The volume per atom and density of crystals that contain tin

For 13 crystals that contain tin, the volume per atom and density were calculated with SevenNet-0, using SevenNet. The table collects the results. The column of mean atomic masses is derived from the formulas rather than computed.

```
crystal,volume per atom (Å³),density (g/cm³),mean atomic mass (u)
Sn2Pb4TeSeS4 (Amm2),29.4,6.590,116.75
GeSn2 (fluorite),28.2,6.076,103.35
NiSn (CsCl type),16.3,9.044,88.70
Sn2SeS (P4/mmm),26.4,5.474,87.11
Ni2Sn (P6_3/mmc),14.1,9.298,78.70
Ni3Sn (Cu3Au type),12.9,9.451,73.70
ZrSnSe2S2 (P-4),33.0,3.628,72.00
Zn3SnO (Pm-3m),16.1,6.810,66.17
HfSnO4 (Pmn2_1),12.7,7.895,60.20
Sr3Hf2SnO9 (P4/mmm),14.1,6.924,58.84
ScTaSn2O6 (Fm-3m),13.7,6.788,55.93
WSnO5 (I4mm),19.4,4.685,54.65
Sr2ZrSnO6 (P4/mmm),14.4,5.558,48.12
```

The volume per atom ranges from 12.7 Å³ for HfSnO4 to 33.0 Å³ for ZrSnSe2S2. The volume per atom and the density tend to move in opposite directions: a larger volume per atom usually comes with a lower density.

The tendency does not hold for NiSn and ScTaSn2O6. The volume per atom of NiSn is larger (16.3 Å³ against 13.7 Å³), but its density is higher (9.044 g/cm³ against 6.788 g/cm³). Why is NiSn the denser crystal despite its larger volume per atom? Its atoms are heavier on average, 88.70 u compared with 55.93 u for ScTaSn2O6. Since density is mean atomic mass divided by volume per atom, this accounts for the difference. Another exception: Sn2Pb4TeSeS4 has a larger volume per atom than WSnO5 (29.4 Å³ against 19.4 Å³), yet its density is higher, 6.590 g/cm³ compared with 4.685 g/cm³. Sn2Pb4TeSeS4 is denser than WSnO5 although its volume per atom is larger. The reason is atomic mass: the atoms of Sn2Pb4TeSeS4 average 116.75 u, against 54.65 u for WSnO5. Density is mean atomic mass over volume per atom, so the heavier atoms outweigh the extra room.